Table of electron affinity, ionisation energy and minimum direct gap for films with (001) faces

For 6 films with (001) faces, we calculated the electron affinity, ionisation energy and minimum direct gap with vdW-DF-C09, using SIESTA 5.4.2. The results are collected in the table. The structures used here come from an earlier relaxation with PBEsol, not with the method of the present calculations.

| crystal | crystal structure | film | electron affinity (eV) | ionisation energy (eV) | minimum direct gap (eV) |
|---|---|---|---|---|---|
| SrZnO2(001) | Pnma | 5.6 Å | 2.59 | 5.16 | 2.571 |
| SiGeO4(001) | P2_1 | 7.0 Å | 4.91 | 7.96 | 3.068 |
| Si(001) | C2/m | 17.3 Å, H-capped | 4.18 | 4.89 | 0.966 |
| TiO2(001) | I4_1/amd | 7.2 Å | 4.58 | 6.13 | 1.904 |
| HfO2(001) | Pbca | 15.1 Å | 3.88 | 7.18 | 3.416 |
| Mg2ZnO3(001) | C2/m | 11.3 Å | 3.41 | 5.56 | 2.518 |

Crystals with a larger minimum direct gap tend to have a higher ionisation energy as well. One exception is SrZnO2(001), whose minimum direct gap of 2.571 eV is larger than the 1.904 eV of TiO2(001), whilst its ionisation energy, 5.16 eV, is lower than 6.13 eV.